## Log entry, point defects in crystals that contain lanthanum: density of states near the Fermi level, distance to the site's neighbours and substitution energy

Below are calculated density of states near the Fermi level, distance to the site's neighbours and substitution energy for 7 point defects in crystals that contain lanthanum. The method throughout is PBEsol, and the code is Quantum ESPRESSO.

| crystal | crystal structure | defect | DOS within 0.4 eV of the Fermi level (states/eV per atom) | mean distance to neighbours (Å) | substitution energy (eV) |
|---|---|---|---|---|---|
| BaLaCuBO5 | P4bm | In-doped, cell of 36 atoms | 0.04 | 2.069 | −1.1 |
| LaB6 | Pm-3m | N-doped, cell of 28 atoms | 0.16 | 1.694 | 2.4 |
| LaC2 | I4/mmm | S-doped, cell of 24 atoms | 0.31 | 1.709 | −1.0 |
| LaVGe3 | P6_3/mmc | K-doped, cell of 30 atoms | 0.43 | 3.130 | 2.7 |
| LaTl3 | Cu3Au type | Hg-doped, cell of 32 atoms | 0.44 | 3.363 | 0.0 |
| LaZnNi | P-62m | Cu-doped, cell of 27 atoms | 0.68 | 2.560 | 0.3 |
| LaZn | CsCl type | Cu-doped, cell of 32 atoms | 0.93 | 3.144 | 0.5 |

The density of states near the Fermi level ranges from 0.04 states/eV per atom for In-doped BaLaCuBO5 up to 0.93 states/eV per atom for Cu-doped LaZn. On the whole, the density of states near the Fermi level goes up as the distance to the site's neighbours goes up. Expect some exceptions. An exception to watch for is In-doped BaLaCuBO5. Its distance to the site's neighbours of 2.069 Å is above the 1.694 Å of N-doped LaB6, and still its density of states near the Fermi level (0.04 states/eV per atom) is lower than that of N-doped LaB6 (0.16 states/eV per atom).

We treat the defects as neutral, and the defect energies are given for exchange of atoms with the pure elements.